## Elastic constant C12, longitudinal speed of sound and lattice parameter a of crystals with the zinc-blende structure

The table holds calculated elastic constant C12, longitudinal speed of sound and lattice parameter a for 20 crystals with the zinc-blende structure. The method was SevenNet-0, and the program was SevenNet.

| crystal | C12 (GPa) | longitudinal speed of sound (km/s) | a (Å) |
|---|---|---|---|
| SiC | 157 | 10.7 | 4.38 |
| AlN | 168 | 10.2 | 4.40 |
| MgO | 96 | 7.9 | 4.62 |
| GaN | 151 | 7.1 | 4.55 |
| TiC | 151 | 6.9 | 4.75 |
| NbC | 181 | 6.5 | 4.86 |
| SnC | 125 | 6.2 | 5.09 |
| AlAs | 52 | 5.7 | 5.73 |
| SiGe | 58 | 5.6 | 5.60 |
| ZnS | 58 | 5.3 | 5.45 |
| MgSe | 40 | 4.8 | 6.00 |
| LiCl | 19 | 4.4 | 5.53 |
| GaAs | 45 | 4.3 | 5.75 |
| BeTe | 49 | 4.0 | 5.67 |
| GaSb | 33 | 3.4 | 6.22 |
| ZnTe | 36 | 3.4 | 6.18 |
| CdSe | 40 | 3.4 | 6.21 |
| GeSn | 34 | 3.3 | 6.21 |
| HgSe | 38 | 2.7 | 6.27 |
| InBi | 28 | 2.6 | 6.85 |

The elastic constant C12 ranges from 19 GPa for LiCl to 181 GPa for NbC. Sort the crystals by elastic constant C12. The longitudinal speed of sound then mostly grows as well. So a higher elastic constant C12 tends to mean a higher longitudinal speed of sound. The trend has exceptions. One is HgSe. Its elastic constant C12 is 38 GPa, above the 19 GPa of LiCl. But its longitudinal speed of sound, 2.7 km/s, is lower than the 4.4 km/s of LiCl.